### Crystals that contain nitrogen: mean nearest-neighbour distance and minimum direct gap

Below you'll find mean nearest-neighbour distance and minimum direct gap of 9 crystals that contain nitrogen, as calculated with SCAN+rVV10 in VASP. Mean atomic masses are taken from the formulas rather than calculated.

```
crystal,structure,mean nearest-neighbour distance (Å),mean atomic mass (u),minimum direct gap (eV)
YN,P6_3/mmc,2.3139,51.5,1.35
ZnCN2,R-3m,1.4588,26.4,3.71
Zr2N2O,I4/mmm,2.0381,45.3,2.38
GaN,wurtzite,1.9437,41.9,2.24
MgHfN2,I4_1/amd,2.1807,57.7,1.13
AlGaPN,Pmc2_1,2.0377,35.4,0.64
BaCN2,R-3m,1.6224,44.3,4.04
Y2CN2O2,P-3m1,1.7920,35.7,4.20
Al2GaN3,Imm2,1.8921,27.6,3.81
```

There is a tendency for mean nearest-neighbour distance and minimum direct gap to move in opposite directions: where the mean nearest-neighbour distance is larger, the minimum direct gap is usually smaller. An exception shows up with YN, whose mean nearest-neighbour distance of 2.3139 Å is larger than that of AlGaPN (2.0377 Å). Its minimum direct gap, 1.35 eV, is nonetheless larger than the 0.64 eV of AlGaPN.